# Point defects in crystals that contain tungsten, density of states near the Fermi level and defect formation energy

Computed with PBEsol (GPAW 26.7.0): density of states near the Fermi level and defect formation energy for 14 point defects in crystals that contain tungsten.

```
crystal    crystal structure                                              defect  DOS within 0.4 eV of the Fermi level (states/eV per atom)  defect formation energy (eV)
Al4NiCuW2             P4/mmm                        Ni vacancy, cell of 31 atoms                                                        0.8                           1.9
W2Ge3                 I4/mmm                         W vacancy, cell of 24 atoms                                                        0.6                           1.3
TaW3                   Fm-3m  W vacancy (next to 4 Ta and 4 W), cell of 31 atoms                                                        0.5                           3.8
NbWMo                   P3m1                  Nb-on-W antisite, cell of 27 atoms                                                        0.5                           0.0
TaW6Mo                  R-3m                        Mo vacancy, cell of 31 atoms                                                        0.5                           4.2
W2C                     Pbcn                    C interstitial, cell of 25 atoms                                                        0.5                           1.8
VW4Si7Ge3                 Cm          Si vacancy (site 6 of 7), cell of 29 atoms                                                        0.4                           2.8
WMoSi3Ge                P4mm                        Ge vacancy, cell of 23 atoms                                                        0.4                           2.5
Al12W                   Im-3                   Al interstitial, cell of 27 atoms                                                        0.3                           2.2
W3MoB8                  P3m1           B vacancy (site 8 of 8), cell of 47 atoms                                                        0.3                          -0.4
WMoAs2P2                  Cm                        Mo vacancy, cell of 35 atoms                                                        0.3                           2.8
WB2                 P6_3/mmc                         W vacancy, cell of 47 atoms                                                        0.3                           1.3
Al5CuWMo              P4/mmm                  Cu-on-W antisite, cell of 32 atoms                                                        0.2                           0.6
TiIr2WO8                Cmm2           O vacancy (site 4 of 4), cell of 23 atoms                                                        0.1                           4.0
```

Here the density of states near the Fermi level and the defect formation energy look unrelated. The highest defect formation energy belongs to the Mo vacancy in TaW6Mo (4.2 eV) and the lowest to the B vacancy in W3MoB8 (-0.4 eV).